Maximum gap near the Fermi level, defect formation energy and outward shift of the neighbours of antimony vacancies: calculated values

The following table gives calculated values of the maximum gap near the Fermi level, defect formation energy and outward shift of the neighbours for 10 antimony vacancies. All calculations were carried out with rVV10 in the unnamed plane-wave code.

```
crystal       crystal structure                                       defect  max. gap near the Fermi level (eV)  defect formation energy (eV)  mean outward shift of neighbours (Å)
ScGe2SbTe5                 P3m1                 Sb vacancy, cell of 35 atoms                               0.556                          1.11                                -0.095
GeSb2Te2S2                  R3m  Sb vacancy (next to 6 Te), cell of 27 atoms                               0.485                          1.21                                -0.096
GeBi2Sb2Te7                P3m1   Sb vacancy (site 1 of 2), cell of 35 atoms                               0.394                          2.02                                -0.040
Bi2Sb2Te5S                   Cm   Sb vacancy (site 1 of 2), cell of 29 atoms                               0.371                          2.20                                -0.065
GeSb4Te7                  P-3m1   Sb vacancy (site 2 of 2), cell of 35 atoms                               0.316                          1.65                                -0.012
Bi2Sb2Te3Se3                R3m   Sb vacancy (site 2 of 2), cell of 29 atoms                               0.300                          2.27                                 0.002
GeSb2Te2Se2                 R3m  Sb vacancy (next to 6 Se), cell of 27 atoms                               0.295                          1.29                                 0.065
GeSb2S4                     R3m   Sb vacancy (site 2 of 2), cell of 27 atoms                               0.279                          1.18                                 0.109
PbSb4Te7                  P-3m1   Sb vacancy (site 2 of 2), cell of 35 atoms                               0.246                          1.83                                -0.011
GeBiSbTe4                   R3m                 Sb vacancy, cell of 27 atoms                               0.241                          1.36                                -0.033
```

- The values of the outward shift of the neighbours spanned the range between the Sb vacancy in GeSb2Te2S2, with -0.096 Å, and the Sb vacancy in GeSb2S4, with 0.109 Å.
- Crystals with a larger maximum gap near the Fermi level tended to have a smaller outward shift of the neighbours.
- This did not hold for the Sb vacancy in Bi2Sb2Te3Se3 and the Sb vacancy in GeBiSbTe4. The maximum gap near the Fermi level of the Sb vacancy in Bi2Sb2Te3Se3 was larger (0.300 eV against 0.241 eV), while its outward shift of the neighbours was larger (0.002 Å against -0.033 Å).
- The comparison of the Sb vacancy in GeSb2Te2Se2 with the Sb vacancy in PbSb4Te7 gave one more exception. In spite of the larger maximum gap near the Fermi level of the Sb vacancy in GeSb2Te2Se2, 0.295 eV compared with 0.246 eV, its outward shift of the neighbours of 0.065 Å was larger than the -0.011 Å of the Sb vacancy in PbSb4Te7.

Each defect was neutral, and its energy was taken relative to the pure elements with which atoms were exchanged.